Below, the volume per atom and density are listed for 13 crystals of space group Cmmm. These values were obtained from calculations with r2SCAN in VASP. The mean atomic mass is listed for reference. It follows from the formula and is not a result of the calculations.

```
crystal  volume per atom (Å³)  mean atomic mass (u)  density (g/cm³)
H                       14.22                  1.01              0.1
C                        5.76                 12.01              3.5
Ca3MgF8                 12.54                 24.71              3.3
Mg3CdF8                 10.68                 28.11              4.4
TiAl2                   15.72                 33.94              3.6
TiSi                    14.40                 37.98              4.4
SiSn3O8                 10.94                 42.68              6.5
AlNi                    11.74                 42.84              6.1
CaCd3F8                 13.21                 44.11              5.5
BeTe                    27.56                 68.31              4.1
NbRu                    15.75                 96.99             10.2
HfMo                    18.16                137.22             12.5
Ba                      81.35                137.33              2.8
```

Of all crystals listed, Ba has the largest volume per atom, at 81.35 Å³, and C the smallest, at 5.76 Å³. Where the volume per atom is larger, the mean atomic mass is mostly higher too. This does not hold for H and SiSn3O8. The volume per atom of H is larger (14.22 Å³ against 10.94 Å³), but its mean atomic mass is lower, at 1.01 u against 42.68 u. For TiAl2 and NbRu, the volume per atom is nearly the same, 15.72 Å³ against 15.75 Å³. Their mean atomic masses, however, are clearly different, 33.94 u against 96.99 u.